**Lattice parameters a of crystals with the zinc-blende structure**

We calculated the lattice parameters a of 18 crystals with the zinc-blende structure with SevenNet-l3i5+D3(BJ), using SevenNet, and collected the results in the table below. No calculation was needed for the mean atomic mass. It is fixed by each formula.

<table>
<tr><th>crystal</th><th>a (Å)</th><th>mean atomic mass (u)</th></tr>
<tr><td>SiC</td><td>4.35</td><td>20.0</td></tr>
<tr><td>AlN</td><td>4.37</td><td>20.5</td></tr>
<tr><td>BP</td><td>4.50</td><td>20.9</td></tr>
<tr><td>GaN</td><td>4.52</td><td>41.9</td></tr>
<tr><td>BAs</td><td>4.77</td><td>42.9</td></tr>
<tr><td>BeSe</td><td>5.12</td><td>44.0</td></tr>
<tr><td>MgSe</td><td>5.92</td><td>51.6</td></tr>
<tr><td>InN</td><td>5.02</td><td>64.4</td></tr>
<tr><td>SnC</td><td>5.05</td><td>65.4</td></tr>
<tr><td>ZnSe</td><td>5.67</td><td>72.2</td></tr>
<tr><td>CdS</td><td>5.87</td><td>72.2</td></tr>
<tr><td>GaAs</td><td>5.68</td><td>72.3</td></tr>
<tr><td>AlSb</td><td>6.16</td><td>74.4</td></tr>
<tr><td>MgTe</td><td>6.41</td><td>76.0</td></tr>
<tr><td>CdSe</td><td>6.13</td><td>95.7</td></tr>
<tr><td>GaSb</td><td>6.04</td><td>95.7</td></tr>
<tr><td>ZnTe</td><td>6.10</td><td>96.5</td></tr>
<tr><td>HgSe</td><td>6.19</td><td>139.8</td></tr>
</table>

MgTe has the largest lattice parameter a in the table, at 6.41 Å. SiC has the smallest lattice parameter a, at 4.35 Å. There is a clear tendency here. Where the mean atomic mass is higher, the lattice parameter a is usually larger too. ZnSe and MgSe go against this. ZnSe has the higher mean atomic mass (72.2 u against 51.6 u), yet its lattice parameter a is smaller (5.67 Å against 5.92 Å). In the table, 3 crystals contain nitrogen. Their mean lattice parameter a is 4.64 Å, compared with 5.60 Å for the rest.